I calculated the density of states near the Fermi level and density of 6 crystals that contain nickel with revPBE in SIESTA, and the table below lists the results. Unlike the other columns, the mean atomic mass is not computed but read off the formula.

```
crystal	structure	mean atomic mass (u)	DOS within 0.2 eV of the Fermi level (states/eV per atom)	density (g/cm³)
LiY2MgNi	Cmmm	53.55	0.7	3.7
Ti2NiS4	C2/m	40.38	0.4	4.0
FeNi	P4/mmm	57.27	0.7	8.1
Ni2AuPtSi4	Pm	77.72	0.4	8.8
NiPdPt2Si4	Pm	83.45	0.3	9.4
Ni2AuSb	Heusler	109.03	0.6	11.9
```

I get the lowest density for LiY2MgNi (3.7 g/cm³) and the highest density for Ni2AuSb (11.9 g/cm³). On the whole the density goes up with the mean atomic mass, with some exceptions. Compare LiY2MgNi and Ti2NiS4. The mean atomic mass of LiY2MgNi is higher (53.55 u against 40.38 u), and still its density is lower (3.7 g/cm³ against 4.0 g/cm³). LiY2MgNi is the less dense of the two even though its atoms are heavier. The reason is that they take up more room, 23.76 Å³ per atom against 16.71 Å³ for Ti2NiS4. These calculations don't tell me whether all of these crystals can actually be made. Some exist only on paper.